The data set covers 9 crystals that contain lutetium. Their refractive index, static permittivity and elastic constant C13 are computed values, from PBEsol calculations run in the unnamed code.

```
crystal,structure,long-wavelength refractive index,static relative permittivity,C13 (GPa)
RbLuAsI,R3m,2.52,11.72,15.68
LuScAs2O8,I-4m2,1.99,12.17,105.15
LaLuO3,P-6m2,1.93,14.25,52.81
Lu2MgHfO6,R3,2.05,15.01,86.21
Lu2CdSiO6,R-3,2.10,15.11,64.33
Lu2O3,R-3c,2.09,15.25,105.25
LuYV2O8,I-4,2.28,16.75,105.86
Lu2O3,P-3m1,2.15,20.60,110.89
LuGaIn2O6,P-6m2,2.18,28.34,105.25
```

Of the crystals listed, RbLuAsI has the lowest elastic constant C13 (15.68 GPa) and Lu2O3 (P-3m1) the highest (110.89 GPa). In most cases, the entries with a higher elastic constant C13 are also those with a higher static permittivity. LuScAs2O8 and Lu2CdSiO6 go against this tendency. The elastic constant C13 of LuScAs2O8 is higher (105.15 GPa compared with 64.33 GPa), but its static permittivity, at 12.17, is lower than the 15.11 of Lu2CdSiO6. For LuScAs2O8 and LuGaIn2O6, the elastic constant C13 is much the same, 105.15 GPa as against 105.25 GPa. The static permittivity is not: 12.17 for LuScAs2O8 and 28.34 for LuGaIn2O6.